The following density, mean nearest-neighbour distance and maximum atomic spin moment values were obtained from unnamed-code calculations with PBEsol. The set comprised 14 crystals of two elements.

```
crystal,structure,density (g/cm³),mean nearest-neighbour distance (Å),max. spin moment of an atom (μB)
CoCu,CsCl type,9.36,2.42,1.43
Cr3Se4,P-1,6.30,2.47,2.68
Fe3Co2,I4/mmm,8.60,2.43,2.72
FePt3,P4/mmm,18.60,2.72,3.27
VO2,Pnma,4.41,1.85,0.77
PaCl4,I4_1/amd,4.81,2.66,0.88
FePd3,P4/mmm,11.13,2.70,3.31
MnB,Cmcm,6.78,1.97,1.59
FeMo,P4/nmm,9.56,2.54,2.01
MnFe3,P4/mmm,8.59,2.41,2.29
NiO,R-3m,7.10,2.06,1.29
FeNi3,Cu3Au type,9.08,2.47,2.83
AmO2,fluorite,12.08,2.31,4.74
FeMo,CsCl type,9.64,2.57,1.79
```

The maximum atomic spin moment was largest for AmO2 (4.74 μB) and smallest for VO2 (0.77 μB). In most cases, the crystals with the higher density also showed the larger maximum atomic spin moment. CoCu and Cr3Se4 went against this trend. CoCu had the higher density of the two (9.36 g/cm³ against 6.30 g/cm³), yet its maximum atomic spin moment was smaller: 1.43 μB against 2.68 μB.